Calculated band gap, ionisation energy and electron affinity (method PBE0@PBE, code GPAW) are tabulated for 9 films that contain silicon. The crystal structures had been relaxed beforehand with LDA.

```json
[
  {"crystal": "Si3Ge(11-20)", "crystal structure": "P3m1", "film": "9.6 Å, H-capped", "band gap (eV)": 2.553, "ionisation energy (eV)": 5.34, "electron affinity (eV)": 2.79},
  {"crystal": "SiC(110)", "crystal structure": "zinc blende", "film": "7.7 Å, H-capped", "band gap (eV)": 3.663, "ionisation energy (eV)": 6.11, "electron affinity (eV)": 2.45},
  {"crystal": "Si2GeN4(010)", "crystal structure": "P2_1/m", "film": "5.9 Å", "band gap (eV)": 3.730, "ionisation energy (eV)": 7.38, "electron affinity (eV)": 3.65},
  {"crystal": "Si4SeO7(110)", "crystal structure": "–", "film": "12 Å, Se at the surface", "band gap (eV)": 4.521, "ionisation energy (eV)": 7.76, "electron affinity (eV)": 3.24},
  {"crystal": "SiS2(110)", "crystal structure": "I-42d", "film": "9.5 Å", "band gap (eV)": 4.155, "ionisation energy (eV)": 7.76, "electron affinity (eV)": 3.61},
  {"crystal": "Si4SO7(110)", "crystal structure": "–", "film": "12 Å, S at the surface", "band gap (eV)": 5.202, "ionisation energy (eV)": 8.33, "electron affinity (eV)": 3.12},
  {"crystal": "SnSiO4(010)", "crystal structure": "Cmmm", "film": "9.6 Å", "band gap (eV)": 4.029, "ionisation energy (eV)": 8.64, "electron affinity (eV)": 4.61},
  {"crystal": "SiO2(110)", "crystal structure": "–", "film": "12 Å, O at the surface", "band gap (eV)": 6.593, "ionisation energy (eV)": 9.59, "electron affinity (eV)": 3.00},
  {"crystal": "SiGeO4(100)", "crystal structure": "P-42_1m", "film": "8.5 Å", "band gap (eV)": 5.833, "ionisation energy (eV)": 10.19, "electron affinity (eV)": 4.36}
]
```

A larger band gap mostly goes with a higher ionisation energy. The trend does not hold for Si4SeO7(110) compared with SnSiO4(010). With a band gap of 4.521 eV against 4.029 eV, Si4SeO7(110) still has the lower ionisation energy, 7.76 eV against 8.64 eV.